The table below lists the mean nearest-neighbour distance and density of 15 crystals that contain carbon, calculated at the LAK level with VASP 6.6.1.

| crystal | mean nearest-neighbour distance (Å) | density (g/cm³) |
|---|---|---|
| Ti4AlPbC2 (P-6m2) | 2.3534 | 6.167 |
| SiC7 (P-43m) | 1.6369 | 3.355 |
| Ti4NbRuC3N3 (Pm) | 2.1264 | 6.143 |
| Ta3C2N (R32) | 2.2697 | 13.952 |
| Ti4Nb2C3N3 (Pm) | 2.1593 | 5.946 |
| TaC (NiAs type) | 2.2898 | 13.396 |
| Be2C (antifluorite) | 1.8704 | 2.475 |
| HfTi6C7 (R-3m) | 2.1986 | 6.091 |
| Si2C (P3m1) | 1.9669 | 2.872 |
| Si2GeC3 (P3m1) | 1.8182 | 4.004 |
| VSiC2 (P3m1) | 1.9134 | 3.869 |
| TiNbW2C4 (Pmm2) | 2.1962 | 10.438 |
| TiNb2AlC2 (P6_3/mmc) | 2.3096 | 5.848 |
| HfAlC2 (R-3m) | 2.2297 | 8.433 |
| Ta3NbC4 (Cmmm) | 2.2399 | 12.473 |

The density ranges from 2.475 g/cm³ for Be2C to 13.952 g/cm³ for Ta3C2N. Crystals whose mean nearest-neighbour distance is larger mostly show a higher density as well.

Compare TiNb2AlC2 with TiNbW2C4: mean nearest-neighbour distance 2.3096 Å against 2.1962 Å, density 5.848 g/cm³ against 10.438 g/cm³. Here the larger mean nearest-neighbour distance comes with a lower density, contrary to the tendency. For the 3 entries that contain tantalum, the mean density is 13.274 g/cm³. The remaining entries have a mean of 5.470 g/cm³.